## Results for crystals that contain molybdenum: minimum direct gaps

Calculated minimum direct gaps (method TASK, code GPAW) are tabulated for 11 crystals that contain molybdenum. Geometries were taken from a prior relaxation with PBE+D3(BJ). Unlike the other columns, the mean atomic mass does not come from the calculations but from the formula.

| crystal | mean atomic mass (u) | minimum direct gap (eV) |
|---|---|---|
| Mo2TeSe2S (P3m1) | 84.9 | 0.81 |
| WMoTeSe3 (P3m1) | 107.4 | 0.98 |
| Mo2TeSe3 (P3m1) | 92.7 | 1.16 |
| WMoSe3S (P3m1) | 91.5 | 1.42 |
| W3MoSe8 (P-6m2) | 106.6 | 1.43 |
| WMoSe4 (P-6m2) | 99.3 | 1.49 |
| WMoSe2S2 (P3m1) | 83.6 | 1.61 |
| MoSe2 (P6_3/mmc) | 84.6 | 1.64 |
| MoTeS (R3m) | 85.2 | 1.66 |
| MoSeS (P6_3mc) | 69.0 | 1.78 |
| MoS2 (R3m) | 53.4 | 1.97 |

- The minimum direct gap ranges from 0.81 eV for Mo2TeSe2S to 1.97 eV for MoS2.
- Across the table, the minimum direct gap largely falls as the mean atomic mass rises.
- Compare W3MoSe8 and Mo2TeSe2S: mean atomic mass 106.6 u and 84.9 u, minimum direct gap 1.43 eV and 0.81 eV. Despite the higher mean atomic mass, W3MoSe8 has the larger minimum direct gap.
- For Mo2TeSe2S and MoSe2 the mean atomic mass nearly matches (84.9 u, 84.6 u), while the minimum direct gap clearly does not (0.81 eV, 1.64 eV).